This table lists the mean nearest-neighbour distance, surface energy and work function of 16 films that contain tungsten. All values were calculated with PBE in VASP.

```
crystal,crystal structure,film,mean nearest-neighbour distance (Å),surface energy (J/m²),work function (eV)
HfWTe8(100),P422,13.2 Å,2.8648,0.15,4.7
GaW4S8(001),F-43m,9.8 Å,2.3348,0.39,4.6
WSn2(0001),P6_222,7.5 Å,2.8255,0.95,4.3
WN(11-20),WC type,5.7 Å,2.1096,1.64,4.5
WP(100),Pnma,8.5 Å,2.4472,2.24,4.9
HfW(100),Cmmm,10.0 Å,2.7696,2.26,3.7
W3MoSi8(010),Immm,7.9 Å,2.5498,2.40,4.5
WSi2(001),I4/mmm,15.7 Å,2.5845,2.50,4.5
VWN2(100),Imm2,5.7 Å,2.0278,2.57,4.4
TiWC2(10-10),R-3m,3.5 Å,2.0500,2.64,3.9
Ni2WMo2(100),C2/m,7.9 Å,2.5593,2.73,4.3
HfWC(11-20),P3m1,4.7 Å,2.1008,2.84,3.5
WMo(110),P4/mmm,4.5 Å,2.5782,2.88,4.5
WMo3(010),Cmmm,6.7 Å,2.6778,3.03,4.7
W2Mo5(110),C2/m,8.7 Å,2.6185,3.10,4.4
NbW3C4(100),Imm2,4.4 Å,2.0872,3.39,4.3
```

Look at the mean nearest-neighbour distance and surface energy columns side by side. No clear trend appears in this set.